Results for crystals that contain copper: onset of strong absorption, refractive index at 193 nm and extinction coefficient at 193 nm

The onset of strong absorption, refractive index at 193 nm and extinction coefficient at 193 nm shown here for 8 crystals that contain copper come from r2SCAN (shifted to the PBE0 gap) calculations run in VASP 6.6.1.

```json
[
  {"crystal": "CuSiSbS", "structure": "R3m", "onset of absorption above 10 per μm (eV)": 2.874, "refractive index at 193 nm": 2.0, "extinction coefficient at 193 nm": 1.9},
  {"crystal": "CuSiBiS", "structure": "R3m", "onset of absorption above 10 per μm (eV)": 2.515, "refractive index at 193 nm": 2.1, "extinction coefficient at 193 nm": 2.0},
  {"crystal": "CuSiAsS", "structure": "R3m", "onset of absorption above 10 per μm (eV)": 2.870, "refractive index at 193 nm": 2.2, "extinction coefficient at 193 nm": 2.2},
  {"crystal": "CdCu2GeSe4", "structure": "I-42m", "onset of absorption above 10 per μm (eV)": 2.175, "refractive index at 193 nm": 2.6, "extinction coefficient at 193 nm": 1.5},
  {"crystal": "CuSiPS", "structure": "R3m", "onset of absorption above 10 per μm (eV)": 2.956, "refractive index at 193 nm": 2.7, "extinction coefficient at 193 nm": 2.3},
  {"crystal": "AlCuS2", "structure": "R3m", "onset of absorption above 10 per μm (eV)": 3.641, "refractive index at 193 nm": 2.8, "extinction coefficient at 193 nm": 1.0},
  {"crystal": "GaCuSe2", "structure": "I-42d", "onset of absorption above 10 per μm (eV)": 3.057, "refractive index at 193 nm": 2.9, "extinction coefficient at 193 nm": 1.6},
  {"crystal": "GaInCu2S4", "structure": "I-42m", "onset of absorption above 10 per μm (eV)": 3.240, "refractive index at 193 nm": 3.0, "extinction coefficient at 193 nm": 1.4}
]
```

Crystals with a higher onset of strong absorption tend to have a higher refractive index at 193 nm as well. CuSiSbS doesn't follow this tendency: its onset of strong absorption is higher than that of CdCu2GeSe4 (2.874 eV against 2.175 eV), yet its refractive index at 193 nm is lower (2.0 against 2.6). Going down a group, as in CuSiPS 2.7, CuSiAsS 2.2, CuSiSbS 2.0, CuSiBiS 2.1, the refractive index at 193 nm doesn't change in one direction throughout.